# Longitudinal speed of sound, c-axis thermal expansion coefficient at 300 K and band gap computed for a set of crystals that contain gallium

This table records the longitudinal speed of sound, c-axis thermal expansion coefficient at 300 K and band gap obtained for 7 crystals that contain gallium. All values were calculated with PBEsol in Quantum ESPRESSO.

```
crystal	structure	longitudinal speed of sound (km/s)	c-axis thermal expansion coefficient at 300 K (×10⁻⁶/K)	band gap (eV)
CaGaGeH	P3m1	5.04	24	0.269
YGa2	P6/mmm	5.06	16	0.000
Ga2AsP	P-4m2	5.39	6	1.038
Ga2AsN	P-4m2	5.46	8	0.000
Ga3P2N	P3m1	6.06	2	0.000
Sc3GaN4	I4/mmm	9.01	9	0.463
Al2GaN3	P3m1	9.10	3	2.933
```

- A larger c-axis thermal expansion coefficient at 300 K generally went together with a lower longitudinal speed of sound.
- Sc3GaN4 and Ga2AsP did not follow this tendency. Sc3GaN4 had the larger c-axis thermal expansion coefficient at 300 K of the two (9 ×10⁻⁶/K against 6 ×10⁻⁶/K), but its longitudinal speed of sound of 9.01 km/s was higher than the 5.39 km/s of Ga2AsP.
- Of the entries, 4 contain nitrogen. Their mean c-axis thermal expansion coefficient at 300 K was 6 ×10⁻⁶/K, compared with 15 ×10⁻⁶/K for the others.